Computed mean nearest-neighbour distance and surface energy for films with (100) faces that contain antimony

I calculated the mean nearest-neighbour distance and surface energy of 9 films with (100) faces that contain antimony with PET-OMat-S in UPET 0.3.1, and the table below lists the results.

```
crystal	crystal structure	film	mean nearest-neighbour distance (Å)	surface energy (J/m²)
MgSb2O6(100)	P4_2/mnm	4.7 Å	1.9560	1.139
Ga5SbAs4(100)	Imm2	8.1 Å	2.4943	0.500
NiSb2(100)	Pnnm	13.1 Å	2.5054	0.973
AlIn2SbP2(100)	Imm2	6.3 Å	2.5297	0.542
Ga5Sb3As2(100)	Imm2	6.3 Å	2.5646	0.480
AlGaInSb3(100)	Imm2	4.4 Å	2.6828	0.369
Al4GaSb5(100)	Imm2	8.7 Å	2.6832	0.524
AuSn2Sb2(100)	Aea2	13.1 Å	2.7874	0.137
SnSb(100)	I-4m2	15.1 Å	3.0488	0.255
```

I see a tendency for the mean nearest-neighbour distance to be smaller where the surface energy is higher. AlIn2SbP2(100) and Ga5SbAs4(100) do not fit the trend: surface energy 0.542 J/m² against 0.500 J/m², yet mean nearest-neighbour distance 2.5297 Å against 2.4943 Å, so the mean nearest-neighbour distance of AlIn2SbP2(100) is larger. There is one more case of this kind. Although the surface energy of Al4GaSb5(100) (0.524 J/m²) is higher than that of Ga5Sb3As2(100) (0.480 J/m²), the mean nearest-neighbour distance of Al4GaSb5(100) is larger, 2.6832 Å compared with 2.5646 Å for Ga5Sb3As2(100).